Crystals that contain oxygen: volumes per atom

Using the unnamed code at the PBE level, we obtain the volumes per atom for 10 crystals that contain oxygen. The table below summarizes them. Unlike the other columns, the mean atomic mass requires no calculation, since the formula determines it.

| crystal | structure | mean atomic mass (u) | volume per atom (Å³) |
|---|---|---|---|
| LiCrO2 | R-3m | 22.73 | 9.0 |
| Li3ZrO | P-3m1 | 25.61 | 17.7 |
| TiO2 | anatase | 26.62 | 11.7 |
| ZrO2 | Pbcm | 41.07 | 11.4 |
| SnO2 | P-42_1m | 50.24 | 12.6 |
| LiTaO2 | P6/mmm | 54.97 | 16.8 |
| Sb2Te2O3 | P-6m2 | 78.10 | 24.8 |
| Sr2TlO2 | I4/mmm | 82.32 | 29.5 |
| In5O | P6/mmm | 98.35 | 44.8 |
| Bi2Te2O | P-4m2 | 137.83 | 29.7 |

Among these crystals, In5O has the largest volume per atom, 44.8 Å³, and LiCrO2 the smallest, 9.0 Å³. On the whole, the volume per atom grows with the mean atomic mass, although the trend admits exceptions. Compare ZrO2 with Li3ZrO. The mean atomic mass of ZrO2 is higher (41.07 u against 25.61 u), while its volume per atom is smaller (11.4 Å³ against 17.7 Å³). PBE tends to overestimate volumes a little, so the densities it gives are slightly lower than measured.